### Results for crystals of space group R3m: elastic constant C44, volume per atom and density

For 10 crystals of space group R3m, we calculated the elastic constant C44, volume per atom and density with GFN1-xTB, using tblite. The results are collected in the following table.

```
crystal	C44 (GPa)	volume per atom (Å³)	density (g/cm³)
Al4SbAsP2	7.43	22.184	3.4
Si3Ge2Sn5	18.24	27.862	4.9
GaIn4AsP4	20.69	25.806	4.7
Ga4SbAs2P	23.29	24.787	4.9
Al2In3P5	24.88	24.445	3.8
Ga4BAs5	29.51	22.131	5.0
Si9Sn	33.59	22.815	2.7
HfTi3CN3	109.03	9.783	8.0
HfTi3C3N	120.85	10.098	7.6
B2PN	161.16	8.973	3.1
```

On the whole, a higher elastic constant C44 tends to come with a smaller volume per atom. An exception: Ga4SbAs2P has an elastic constant C44 of 23.29 GPa and Al4SbAsP2 one of 7.43 GPa, so the elastic constant C44 of Ga4SbAs2P is higher. Even so, the volume per atom of Ga4SbAs2P (24.787 Å³) is larger than that of Al4SbAsP2 (22.184 Å³). Among the entries, 3 crystals contain nitrogen. Their elastic constant C44 averages 130.35 GPa, and that of the other crystals 22.52 GPa. The highest elastic constant C44 in the table belongs to B2PN, with 161.16 GPa, and the lowest to Al4SbAsP2, with 7.43 GPa.